Notes on density and volume per atom of crystals of four elements

I used UPET 0.3.1 with PET-MAD-S 1.6+D3(BJ) to calculate the density and volume per atom of the 14 crystals of four elements in this table. The mean atomic mass needs no calculation beyond the formula itself.

| crystal | structure | density (g/cm³) | mean atomic mass (u) | volume per atom (Å³) |
|---|---|---|---|---|
| MgZnSi2N4 | Pc | 4.1 | 25.24 | 10.33 |
| Li3Zn2SbO6 | C2/m | 5.4 | 30.78 | 9.41 |
| BaSrTi2O6 | I4mm | 5.6 | 41.67 | 12.29 |
| Sc2In2P3F3 | C2 | 3.9 | 46.95 | 20.06 |
| Sr2MgWO6 | P4/mbm | 6.4 | 47.94 | 12.48 |
| BaSr7Zn4S12 | Pm | 4.1 | 58.20 | 23.57 |
| Al4Te2SeS | P31m | 3.6 | 59.27 | 27.26 |
| InBSbP | P3m1 | 5.4 | 69.59 | 21.44 |
| In4Te2SeS | P3m1 | 5.5 | 103.19 | 31.42 |
| ZrHfNi2Sn2 | R3m | 9.3 | 104.09 | 18.53 |
| AgBiAsCl | R3m | 7.2 | 106.81 | 24.59 |
| ScSb3Te4Se2 | Pm | 5.9 | 107.86 | 30.39 |
| SrPbPI | Pmm2 | 4.3 | 113.17 | 43.89 |
| BiSb3Te2Se4 | Pm | 6.5 | 114.53 | 29.29 |

Sorting by volume per atom roughly sorts by mean atomic mass too, since larger volumes per atom tend to come with higher mean atomic masses. I note BaSr7Zn4S12 against ZrHfNi2Sn2 as an exception: the volume per atom is 23.57 Å³ vs. 18.53 Å³, so the volume per atom of BaSr7Zn4S12 is larger, while its mean atomic mass, 58.20 u, is lower than the 104.09 u I get for ZrHfNi2Sn2. Taking only the 3 crystals that contain oxygen, I get a mean volume per atom of 11.39 Å³, against 25.52 Å³ for all other entries. These calculations do not tell me whether all of these crystals can be made. Some of them exist only on paper.